## Crystals that contain selenium: band gap, elastic constant C11, Young's modulus and Debye temperature

The table lists 9 crystals that contain selenium with their band gap, elastic constant C11, Young's modulus and Debye temperature. We calculate all values with optB88-vdW in CP2K.

| crystal | structure | band gap (eV) | C11 (GPa) | Young's modulus (GPa) | elastic Debye temperature (K) |
|---|---|---|---|---|---|
| RuSe2 | Pa-3 | 0.244 | 294.7 | 220.61 | 425 |
| LiTaSe2 | P6_3/mmc | 0.705 | 159.0 | 122.60 | 316 |
| CdSe | rock salt | 0.000 | 110.5 | 76.15 | 243 |
| GeSn2Te2Se | P-3m1 | 0.239 | 80.4 | 72.49 | 238 |
| PbSe | rock salt | 0.500 | 112.3 | 67.42 | 197 |
| Zn3HgSeS3 | P3m1 | 0.564 | 88.7 | 60.74 | 246 |
| LaTlSe2 | R-3m | 1.515 | 69.9 | 53.14 | 188 |
| LiInSe2 | P-4m2 | 1.050 | 67.6 | 38.61 | 205 |
| CdSe | zinc blende | 0.393 | 56.4 | 36.15 | 170 |

The Debye temperature of RuSe2 is 425 K. This is the highest value here. The lowest value belongs to CdSe (zinc blende), at 170 K. Crystals with a higher Young's modulus mostly have a higher Debye temperature as well. An exception is GeSn2Te2Se against Zn3HgSeS3: GeSn2Te2Se has the higher Young's modulus of the two (72.49 GPa against 60.74 GPa), yet its Debye temperature of 238 K is lower than that of Zn3HgSeS3 (246 K).